**Crystals that contain tin: effective electron mass and formation energy**

What follows is a table of effective electron mass and formation energy for 10 crystals that contain tin, computed with PBEsol in GPAW. Unlike the other columns, the mean atomic mass is simply worked out from the formula and is not a computed result.

```
crystal     structure  electron mass (mₑ)  mean atomic mass (u)  formation energy (eV/atom)
Si3SnO8          C2/m               0.368                    28                     -2.3993
Mg2SnO4         I-42d               0.308                    33                     -2.1742
HfGe2SnO8         I-4               0.280                    48                     -2.1504
SiSn3O8          C2/m               0.225                    43                     -1.9389
MgGe2SnO7          C2               0.293                    36                     -1.9060
Cd4SiSnO8        P2/m               0.161                    52                     -1.5335
Cd2SnO4          Pbam               0.136                    58                     -1.3967
MgCd3Sn4O8       P3m1               0.711                    60                     -1.2516
MgCdSn2P4         I-4               0.086                    62                     -0.2019
Zr3SnC4         P-43m               0.312                    55                      0.0897
```

The formation energy and the mean atomic mass mostly move together in this table, with a higher formation energy usually meaning a higher mean atomic mass. The tendency does not hold for MgGe2SnO7 and HfGe2SnO8. Although MgGe2SnO7 has a higher formation energy (-1.9060 eV/atom against -2.1504 eV/atom), its mean atomic mass (36 u) is lower than that of HfGe2SnO8 (48 u). Likewise, Zr3SnC4 has a higher formation energy than MgCd3Sn4O8 (0.0897 eV/atom and -1.2516 eV/atom), but the mean atomic mass of Zr3SnC4 is lower than that of MgCd3Sn4O8, with 55 u against 60 u. The formation energy is highest for Zr3SnC4 (0.0897 eV/atom) and lowest for Si3SnO8 (-2.3993 eV/atom).